So far, 17 crystals that contain manganese have been calculated with LDA in VASP, and their degree of spin polarisation near the Fermi level and net spin moment per atom are listed in the table. These results rest on structures relaxed earlier with PBEsol.

| crystal | degree of spin polarisation (%) | net moment per atom (μB) |
|---|---|---|
| MnMoB8 (P2/m) | 23.12 | 0.05 |
| MnCrP2 (Pnnm) | 6.19 | 0.09 |
| VMnSi2 (P2_1) | 0.91 | 0.12 |
| MnPd2Pt2Ru3 (Pmmm) | 14.03 | 0.12 |
| Mn2Fe3Co3 (Pmm2) | 11.77 | 0.14 |
| MnBe3 (Cu3Au type) | 59.44 | 0.19 |
| Mn3Si (Fm-3m) | 51.84 | 0.33 |
| MnB (Cmcm) | 29.94 | 0.72 |
| MnNi6Pt (Pmm2) | 36.86 | 0.86 |
| Mn3Zn4Cu (Cmmm) | 41.21 | 0.95 |
| ZrMn2Ru4Mo (R-3m) | 51.15 | 0.98 |
| Mn3Zn4Pt (Cmmm) | 42.74 | 1.08 |
| Mn2PdSe2S (P3m1) | 12.13 | 1.30 |
| BaMn2Sb2 (I4/mmm) | 25.67 | 1.30 |
| Mn2ZnS3 (Immm) | 26.39 | 1.33 |
| MnFe3Pd2Pt2 (Pmmm) | 17.34 | 1.46 |
| MnFe4Co3 (Im-3m) | 0.47 | 2.10 |

- Ranked by net spin moment per atom, MnFe4Co3 stands at the top with 2.10 μB and MnMoB8 at the bottom with 0.05 μB.
- Across these crystals, net spin moment per atom does not follow degree of spin polarisation near the Fermi level in any obvious way.
- The 3 crystals that contain iron have a mean net spin moment per atom of 1.23 μB, and the others one of 0.67 μB.